**Crystals of three elements, calculated longitudinal speed of sound, elastic constant C33, elastic constant C44 and elastic constant C13**

Longitudinal speed of sound, elastic constant C33, elastic constant C44 and elastic constant C13 were calculated for 13 crystals of three elements with PET-OMAD-S in UPET 0.3.1 and are collected below.

```
crystal            longitudinal speed of sound (km/s)  C33 (GPa)  C44 (GPa)  C13 (GPa)
HfNbN2 (P-6m2)                                  6.268        459     126.62      167.3
TaSi2C3 (I-4m2)                                 6.957        336      66.07      151.1
SrPd2P2 (I4/mmm)                                5.125        191      65.24       86.6
Sc5GaAs6 (P4/mmm)                               5.200        171      23.79       29.7
MgZnAu6 (P4/mmm)                                3.291        168      31.00      124.5
Zn5Te2Se3 (R3m)                                 3.997        101      20.89       33.9
AgBiS2 (R-3m)                                   3.541         80      17.89       52.8
InAu2Bi3 (P4/mmm)                               2.462         74      15.76       62.9
InAlSb2 (I-42d)                                 3.928         68      30.88       36.4
KLaS2 (R-3m)                                    4.188         68      19.89       21.1
LiLaGe (P6_3mc)                                 4.100         65      34.49       32.9
Cd2PCl (R3m)                                    3.280         35       5.74       13.5
GeSnSe4 (I-4)                                   2.263         32      17.37       16.9
```

In most rows a higher elastic constant C44 goes with a higher longitudinal speed of sound. Counterexample: elastic constant C44 of MgZnAu6 is higher than that of KLaS2 (31.00 GPa, 19.89 GPa), yet the longitudinal speed of sound of MgZnAu6 is lower (3.291 km/s, 4.188 km/s).

Another exception: the elastic constant C44 of LiLaGe is higher than that of Sc5GaAs6 (34.49 GPa vs. 23.79 GPa), yet the longitudinal speed of sound of LiLaGe is lower (4.100 km/s vs. 5.200 km/s). The highest longitudinal speed of sound belongs to TaSi2C3 (6.957 km/s) and the lowest to GeSnSe4 (2.263 km/s).